## Calculated band gaps of crystals of space group Pm that contain boron

The table below lists the band gaps of 10 crystals of space group Pm that contain boron, as they were calculated with LDA in SIESTA. The crystal structures had been relaxed beforehand with r2SCAN. The mean atomic mass listed in the table followed from the formula alone, not from the calculations.

```
crystal     mean atomic mass (u)  band gap (eV)
AlIn2BN4                   40.43           1.10
Sc2Al3B3N8                 19.71           1.97
AlGa2BN4                   29.16           3.11
Sc2AlBN4                   22.97           1.94
Ga7BN8                     38.18           2.38
ScAl3B4N8                  17.57           2.31
InBSbAs                    80.58           0.00
Ga7BAs8                    68.64           0.44
TaV3B4                     47.13           0.00
Ga7BP8                     46.67           0.95
```

As a tendency, the mean atomic mass decreased across the table as the band gap increased. This did not hold for AlGa2BN4 and Sc2Al3B3N8. The band gap of AlGa2BN4 was larger (3.11 eV against 1.97 eV), while its mean atomic mass was higher (29.16 u against 19.71 u). The band gap decreased step by step along the series Ga7BN8 2.38 eV, Ga7BP8 0.95 eV, Ga7BAs8 0.44 eV, in which one element moved down its group and nothing else changed. The 6 crystals that contain nitrogen had a mean band gap of 2.13 eV, the others one of 0.35 eV.